Computed mean nearest-neighbour distance and ionisation energy for films with (11-20) faces

Here are 16 films with (11-20) faces. Their mean nearest-neighbour distance and ionisation energy were calculated with r2SCAN+rVV10 in the unnamed code.

```
crystal               crystal structure                     film  mean nearest-neighbour distance (Å)  ionisation energy (eV)
Sc2Tl5Bi3Te10(11-20)                  –  11 Å, Sc at the surface                                 3.02                     4.8
Pb5Te3Se2(11-20)                   R-3m                    4.5 Å                                 2.93                     4.9
Cs2TiBr3Cl3(11-20)                  R3m                    7.4 Å                                 2.67                     6.8
CdS(11-20)                     wurtzite                   10.3 Å                                 2.49                     6.3
Zn2AsBr(11-20)                      R3m                    8.1 Å                                 2.39                     5.5
Zn4TeSe2S(11-20)                   P3m1                   10.0 Å                                 2.38                     5.6
ZnS(11-20)                     wurtzite                    7.7 Å                                 2.27                     6.5
NaBiO3(11-20)                       R-3                    8.4 Å                                 2.11                     7.2
Al3GaP2N2(11-20)                   P3m1                    7.0 Å                                 2.01                     5.5
Al2PN(11-20)                       P3m1                    8.7 Å                                 1.97                     5.2
SrTa2O6(11-20)                    P-31m                   10.6 Å                                 1.97                     8.0
ZrZnN2(11-20)                      P3m1                    9.8 Å                                 1.97                     4.5
Y2ZnNiO6(11-20)                     R-3                   10.9 Å                                 1.94                     6.6
MgZnO2(11-20)                       R3m                    4.8 Å                                 1.89                     5.6
LiTaO3(11-20)                       R3c                    5.2 Å                                 1.86                     6.6
Si3PbC4(11-20)                     P3m1                    8.1 Å                                 1.84                     4.4
```

Here the mean nearest-neighbour distance and the ionisation energy look unrelated. The highest ionisation energy belongs to SrTa2O6(11-20) (8.0 eV) and the lowest to Si3PbC4(11-20) (4.4 eV). ZrZnN2(11-20) and Y2ZnNiO6(11-20) have nearly the same mean nearest-neighbour distance (1.97 Å, 1.94 Å) but clearly different ionisation energy: 4.5 eV vs 6.6 eV. Split the table: the 5 crystals that contain oxygen average 6.8 eV in ionisation energy, the others 5.5 eV.